# Crystals of space group C2/m that contain magnesium: volume per atom and band gap

The following table gives the calculated volume per atom and band gap for each of 17 crystals of space group C2/m that contain magnesium. All values were obtained with PBEsol in VASP.

\begin{tabular}{lrr}
\hline
crystal & volume per atom (Å³) & band gap (eV) \\
\hline
Mg2N2O7 & 9.2 & 0.30 \\
MgFeO2 & 9.5 & 0.00 \\
MgMnO2 & 10.0 & 0.98 \\
Mg2Si2GeO8 & 10.5 & 3.25 \\
Mg2P2O7 & 10.7 & 5.38 \\
MgHgO10 & 11.2 & 0.00 \\
Li4MgPbO4 & 11.5 & 0.00 \\
Mg5Sn2O7 & 12.3 & 1.05 \\
Mg2GeSn2O8 & 12.5 & 1.71 \\
Mg2Sn3O8 & 12.5 & 2.33 \\
Mg5SeS4 & 17.9 & 2.35 \\
Mg3ZnSe4 & 19.8 & 0.82 \\
Li4Mg & 20.1 & 0.00 \\
Ca2Mg4Te3S3 & 23.6 & 1.38 \\
MgPb & 25.4 & 0.00 \\
Rb2LuYMg8Sb8 & 29.0 & 0.23 \\
CaYbMg4Bi4 & 29.1 & 0.49 \\
\hline
\end{tabular}

No clear tendency links the volume per atom with the band gap in this set of crystals. The 10 crystals that contain oxygen have a mean volume per atom of 11.0 Å³, the others one of 23.6 Å³. The volume per atom is largest for CaYbMg4Bi4, which reaches 29.1 Å³, and smallest for Mg2N2O7, which has 9.2 Å³.